Crystals of the NiAs type and their density, lattice parameter c, basal-plane Drude plasma energy and basal-plane product of resistivity and mean free path

Listed here are 14 crystals of the NiAs type together with their density, lattice parameter c, basal-plane Drude plasma energy and basal-plane product of resistivity and mean free path. The calculations used PBEsol as implemented in VASP 6.6.1.

```
crystal	density (g/cm³)	c (Å)	basal-plane Drude plasma energy (eV)	basal-plane product of resistivity and mean free path (×10⁻¹⁶ Ω m²)
ZrTe	7.8	7.864	2.6	35.8
PdS	7.3	5.654	3.6	22.2
ZrAs	6.8	6.633	3.4	19.6
ScSe	5.2	6.635	3.4	17.9
PdSe	8.6	5.636	4.4	16.3
AlNi	5.8	7.678	4.7	14.7
MgPb	7.0	6.054	6.9	10.5
AuSn	11.6	5.539	7.6	10.4
CoTe	9.3	5.201	4.8	10.2
AlAg	6.9	8.786	7.3	9.4
RhSn	9.8	5.685	6.9	9.2
PtBi	14.8	5.483	7.5	8.8
PtPb	15.2	5.470	7.3	8.5
ZnCu	8.6	8.291	9.0	6.9
```

The highest density in the table belongs to PtPb, at 15.2 g/cm³, and the lowest to ScSe, at 5.2 g/cm³. Crystals with a larger lattice parameter c mostly have a lower density. The trend does not hold for ZnCu and ZrAs. Although the lattice parameter c of ZnCu is larger (8.291 Å versus 6.633 Å), its density is higher (8.6 g/cm³ versus 6.8 g/cm³).